The table gives calculated values of the lattice parameter a, maximum zone-centre phonon frequency without LO shift and minimum optical phonon frequency for 10 crystals of space group Fm-3m that contain nitrogen. The calculations were done in UPET 0.3.1 with PET-OMat-S.

```
crystal    a (Å)  max. phonon at Γ, no LO shift (cm⁻¹)  min. optical phonon at Γ (cm⁻¹)
Mn8N        7.26                                 580.1                              110
Sc6Al2CN    8.93                                 528.0                              109
Ca6SnBiN2   9.82                                 372.9                               79
Ca6BiSbN2   9.79                                 403.9                               77
Ca6PbBiN2   9.84                                 369.1                               68
AlFe6BiN2   7.78                                 565.6                               64
Ca6SiBiN2   9.72                                 391.7                               63
Lu2Sc6CN    9.34                                 310.1                               58
AlFe6SbN2   7.57                                 660.0                               48
Sc6Cr2CN    8.96                                 478.4                              -69
```

In most cases, a crystal with a higher maximum zone-centre phonon frequency without LO shift has a smaller lattice parameter a. Ca6SnBiN2 and Lu2Sc6CN go against this tendency. Ca6SnBiN2 has the higher maximum zone-centre phonon frequency without LO shift of the two (372.9 cm⁻¹ against 310.1 cm⁻¹), but its lattice parameter a (9.82 Å) is larger than that of Lu2Sc6CN (9.34 Å). The mean lattice parameter a is 9.79 Å for the 4 crystals that contain calcium and 8.31 Å for the others.

In the table of phonon frequencies, a negative value stands for an imaginary frequency. An imaginary frequency means that the structure is not stable in this form.